Table of minimum optical phonon frequency and lattice parameter c: crystals of space group Fmm2

I used VASP with PBE to calculate the minimum optical phonon frequency and lattice parameter c of the 8 crystals of space group Fmm2 in this table. Unlike the other columns, the mean atomic mass follows directly from the formula.

```
crystal      min. optical phonon at Γ (cm⁻¹)  mean atomic mass (u)  c (Å)
Zn2Hg2TeSe3                               28                 112.1  12.34
Zn2Cd2TeSe3                               49                  90.0  12.24
CdRh2Pb3                                  63                 156.6   9.40
Mg2Zn2TeSe3                               64                  68.0  12.00
Al3GaSb2As2                               72                  68.0  11.98
Al3GaAs2P2                               104                  45.3  11.24
Al3GaAs2N2                               108                  41.1  10.18
Si2SnC                                   138                  46.7   9.13
```

Sorting by minimum optical phonon frequency roughly reverses the order by mean atomic mass, since higher minimum optical phonon frequencies tend to come with lower mean atomic masses. One pair that does not fit is CdRh2Pb3 (minimum optical phonon frequency 63 cm⁻¹, mean atomic mass 156.6 u) and Zn2Hg2TeSe3 (minimum optical phonon frequency 28 cm⁻¹, mean atomic mass 112.1 u). The minimum optical phonon frequency of CdRh2Pb3 is higher, and still its mean atomic mass is higher. The minimum optical phonon frequency ranges from 28 cm⁻¹ for Zn2Hg2TeSe3 to 138 cm⁻¹ for Si2SnC.